**Calculated densities of states near the Fermi level for crystals of the NiAs type**

We calculated the densities of states near the Fermi level of 13 crystals of the NiAs type with PBE, using Elk. The results are summarized in the table. The column for mean atomic mass needs no calculation, since the formula determines it.

```
crystal  DOS within 0.2 eV of the Fermi level (states/eV per atom)  mean atomic mass (u)
InBi                                                          0.63                 161.9
SiC                                                           0.12                  20.0
InP                                                           0.37                  72.9
MoN                                                           0.48                  55.0
NiAs                                                          0.60                  66.8
NiS                                                           0.67                  45.4
PtSi                                                          0.37                 111.6
ZrAs                                                          0.61                  83.1
FeSe                                                          1.09                  67.4
RhGe                                                          0.37                  87.8
ZrN                                                           0.37                  52.6
CoAs                                                          0.67                  66.9
WN                                                            0.41                  98.9
```

Of all entries, SiC shows the lowest density of states near the Fermi level, 0.12 states/eV per atom, while FeSe shows the highest, 1.09 states/eV per atom. In this table, the density of states near the Fermi level and the mean atomic mass show no clear relation to each other.